## Results for films with (010) faces: calculated surface energy and mean nearest-neighbour distance

Listed below are the surface energy and mean nearest-neighbour distance of 16 films with (010) faces, as obtained from calculations at the MACE-MPA-0 level with MACE 0.3.16.

```
crystal        crystal structure    film  surface energy (J/m²)  mean nearest-neighbour distance (Å)
Mo2C(010)                   Pbcn   6.0 Å                    2.9                                2.067
WMo2(010)                   Fmmm   4.5 Å                    2.7                                2.620
HfO2(010)               P2_12_12  10.3 Å                    2.7                                2.014
AlBN2(010)                Pmc2_1  15.0 Å                    2.3                                1.655
TaNbCN(010)                   Cm   6.0 Å                    2.2                                2.105
CoNi2Pd(010)                C2/m   5.2 Å                    2.0                                2.422
W3Si5Ge(010)                Fmm2  20.5 Å                    2.0                                2.573
Pt2SiGe(010)              Pmc2_1  12.0 Å                    1.5                                2.402
Al3Ni2Cu(010)               Cmmm   6.1 Å                    1.5                                2.479
ZrNb2CN2(010)               Immm   9.0 Å                    1.4                                2.171
TiCoSi4(010)                Amm2   6.9 Å                    1.3                                2.365
YTaO4(010)                P2_1/c   9.9 Å                    0.9                                1.968
La3YO6(010)                   Cm   3.9 Å                    0.9                                2.233
FeSb2(010)                  Pnnm   6.5 Å                    0.8                                2.545
IrWO4(010)                  Cmmm  10.1 Å                    0.8                                2.020
Cd3Se2S(010)              Cmc2_1   7.4 Å                    0.2                                2.567
```

The data do not indicate a systematic dependence of the surface energy on the mean nearest-neighbour distance. With mean nearest-neighbour distance values of 2.573 Å and 2.567 Å, W3Si5Ge(010) and Cd3Se2S(010) are almost indistinguishable in this respect, whereas their surface energy values, 2.0 J/m² and 0.2 J/m², are clearly distinct.